For 9 films with (110) faces that contain carbon, we calculated the surface energy and mean nearest-neighbour distance with PET-OMAD-S, using UPET 0.3.1, and the results are collected in the table below.

| crystal | crystal structure | film | surface energy (J/m²) | mean nearest-neighbour distance (Å) |
|---|---|---|---|---|
| TiC(110) | zinc blende | 14.9 Å | 1.95 | 2.00 |
| Ta2Nb4C3(110) | C2/m | 8.9 Å | 2.99 | 2.13 |
| ZrTi2CN2(110) | I4/mmm | 4.4 Å | 1.40 | 2.06 |
| Zr2CN(110) | P4/mmm | 11.6 Å | 1.58 | 2.24 |
| TaC(110) | zinc blende | 6.8 Å | 2.51 | 2.02 |
| TaVC2(110) | P4/mmm | 10.8 Å | 1.42 | 2.08 |
| Si4GeC(110) | P-1 | 9.2 Å | 1.79 | 2.01 |
| ZrTiC2(110) | P4/mmm | 11.4 Å | 1.69 | 2.19 |
| V2CN(110) | P4/mmm | 6.2 Å | 1.03 | 1.98 |

The data give no clear sign that the surface energy depends on the mean nearest-neighbour distance in this set.